For 11 films that contain zirconium, the electron affinity and band gap were computed with HSE06@PBE. The program used was GPAW. The table summarises the results. These calculations start from crystal structures that had been relaxed with LDA.

| crystal | crystal structure | film | electron affinity (eV) | band gap (eV) |
|---|---|---|---|---|
| ZrO2(100) | Pca2_1 | 7.8 Å | 3.04 | 5.5 |
| ZrSi3O8(100) | Cmmm | 8.9 Å | 4.00 | 4.0 |
| ZrSnS4(110) | Imma | 7.6 Å | 4.80 | 1.9 |
| Cs2ZrF6(10-10) | P-3m1 | 16.1 Å | 0.54 | 8.5 |
| ZrSiO4(110) | I4_1/amd | 7.0 Å | 2.74 | 6.3 |
| Li2ZrMoO6(11-20) | R-3 | 5.1 Å | 2.82 | 5.3 |
| ZrHfO4(100) | Pmmn | 5.3 Å | 1.42 | 4.3 |
| Zr2SN2(11-20) | P6_3/mmc | 7.1 Å | 3.53 | 2.7 |
| ZrSO(001) | P2_13 | 5.6 Å | 2.53 | 3.5 |
| CaZrO3(11-20) | P3m1 | 3.5 Å | 1.48 | 5.2 |
| Zr2TeSO2(100) | P2_1 | 17.4 Å | 3.66 | 2.1 |

- Of the crystals in the table, ZrSnS4(110) has the largest electron affinity, 4.80 eV, and Cs2ZrF6(10-10) has the smallest, 0.54 eV.
- When we compare band gap and electron affinity, we find that they tend to move in opposite directions: a larger band gap mostly goes with a smaller electron affinity.
- The trend does not hold for ZrO2(100) and ZrHfO4(100). Although the band gap of ZrO2(100) is larger (5.5 eV compared with 4.3 eV), its electron affinity of 3.04 eV is larger than the 1.42 eV of ZrHfO4(100).
- One more exception can be observed. Here ZrSi3O8(100) shows a larger band gap than Zr2SN2(11-20), with 4.0 eV against 2.7 eV, while the electron affinity of ZrSi3O8(100) (4.00 eV) is larger than that of Zr2SN2(11-20) (3.53 eV).